This table contains 8 crystals of space group P-62m that contain silicon. Their density of states near the Fermi level and lattice parameter a were computed with HSE06 in the unnamed plane-wave code.

| crystal | DOS within 0.2 eV of the Fermi level (states/eV per atom) | a (Å) |
|---|---|---|
| ZrTiSi | 0.403 | 6.996 |
| W6Si2Ge | 0.358 | 6.987 |
| Ti3Nb3SiGe2 | 0.387 | 6.804 |
| HfMoSi | 0.696 | 7.047 |
| Pt2Si | 0.148 | 6.462 |
| Ti3Ta3SiGe2 | 0.398 | 6.785 |
| NbMoSi | 0.263 | 6.893 |
| ZrRuSi | 0.335 | 6.666 |

Crystals with a higher density of states near the Fermi level tend to have a larger lattice parameter a as well. An exception is formed by Ti3Ta3SiGe2 and W6Si2Ge: Ti3Ta3SiGe2 has the higher density of states near the Fermi level (0.398 states/eV per atom against 0.358 states/eV per atom), yet its lattice parameter a is smaller (6.785 Å against 6.987 Å).